**Table of density, formation energy and minimum optical phonon frequency for crystals of space group P4/nmm**

For 7 crystals of space group P4/nmm, the table gives the density, formation energy and minimum optical phonon frequency as calculated with SevenNet-0+D3(BJ) in SevenNet.

| crystal | density (g/cm³) | formation energy (eV/atom) | min. optical phonon at Γ (cm⁻¹) |
|---|---|---|---|
| BaPbF4 | 6.6 | -3.09 | -37.51 |
| SrPbF4 | 6.3 | -3.04 | -80.53 |
| CaPbF4 | 5.7 | -2.96 | -104.14 |
| LiInO2 | 5.4 | -1.72 | 53.41 |
| SrZnNF | 5.5 | -1.64 | 53.20 |
| RbKS | 2.6 | -1.15 | 51.08 |
| CsRbS | 3.6 | -1.07 | 25.26 |

The density tends to fall as the formation energy rises. SrZnNF and LiInO2 run against this tendency. SrZnNF has the higher formation energy, -1.64 eV/atom against -1.72 eV/atom, but its density, 5.5 g/cm³, is higher than the 5.4 g/cm³ of LiInO2. Along CaPbF4 -2.96 eV/atom, SrPbF4 -3.04 eV/atom, BaPbF4 -3.09 eV/atom, the formation energy drops at each step as one element is replaced by the next in its group. Imaginary phonon frequencies are listed in the table as negative numbers. Where one occurs, the structure is unstable in the given form.